## Films with (100) faces: density of states near the Fermi level and work function

The table lists the density of states near the Fermi level and work function of 15 films with (100) faces, as calculated with PBEsol in VASP.

```
crystal          crystal structure                     film  DOS within 0.2 eV of the Fermi level (states/eV per atom)  work function (eV)
NbW(100)                      Cmmm                    6.4 Å                                                        1.8                 4.0
CoNi6(100)                    C2/m                    9.9 Å                                                        1.4                 4.8
TiTaCo2Si2(100)             Pmn2_1                    7.3 Å                                                        1.1                 4.6
Fe2Co5(100)                   C2/m                    4.1 Å                                                        1.0                 4.6
MnFeNi3(100)                     –   7 Å, Mn at the surface                                                        0.9                 4.3
Ti2GaIn4(100)                    –  10 Å, Ga at the surface                                                        0.9                 4.0
TiRuO4(100)                   Cmmm                    6.4 Å                                                        0.7                 5.7
HfTiN(100)                    Cmmm                   10.4 Å                                                        0.7                 3.6
La2CdRh2(100)               P4/mbm                    7.6 Å                                                        0.6                 2.5
TiSi(100)                     Pnma                    6.5 Å                                                        0.6                 3.0
AlCoCu3(100)                     –   7 Å, Al at the surface                                                        0.6                 4.4
ZrTiSi2(100)                Pmn2_1                    5.6 Å                                                        0.6                 3.9
TiPdSi2(100)                Pmn2_1                    9.8 Å                                                        0.5                 4.4
AuSn2(100)                    Pbca                    3.5 Å                                                        0.5                 4.5
VO2(100)                    rutile                    9.1 Å                                                        0.4                 5.7
```

Within this set, the work function gives no clear indication of the density of states near the Fermi level. Among the crystals listed, NbW(100) has the highest density of states near the Fermi level, at 1.8 states/eV per atom, and VO2(100) the lowest, at 0.4 states/eV per atom.